Point defects in crystals that contain aluminium, computed defect formation energy and gap between filled and empty levels

Calculated values of defect formation energy and gap between filled and empty levels for 7 point defects in crystals that contain aluminium follow. Method: LDA. Program: SIESTA 5.4.2.

\begin{tabular}{lrrrr}
\hline
crystal & crystal structure & defect & defect formation energy (eV) & gap between filled and empty levels (eV) \\
\hline
AlCl3 & – & Al-on-Cl antisite, sheet, cell of 32 atoms & 3.322 & 1.40 \\
AlGa4As5 & Cm & As vacancy (site 5 of 5), cell of 29 atoms & 3.511 & 0.00 \\
LiAlH4 & I4\_1/a & Li vacancy, cell of 59 atoms & 3.551 & 0.00 \\
Al6As5P & Cm & As vacancy (site 3 of 5), cell of 23 atoms & 3.747 & 0.00 \\
ScAlN2 & P-6m2 & Al vacancy, cell of 47 atoms & 6.913 & 0.00 \\
YSc2AlN4 & R3m & Y vacancy, cell of 31 atoms & 8.288 & 0.00 \\
AlF3 & ReO3 type & Al vacancy, cell of 31 atoms & 18.520 & 0.23 \\
\hline
\end{tabular}

Range of the defect formation energy: from 3.322 eV for the Al-on-Cl antisite in AlCl3 to 18.520 eV for the Al vacancy in AlF3. No trend links the defect formation energy to the gap between filled and empty levels among the listed crystals. Neutral defects only. The reference for exchanged atoms is the pure elements.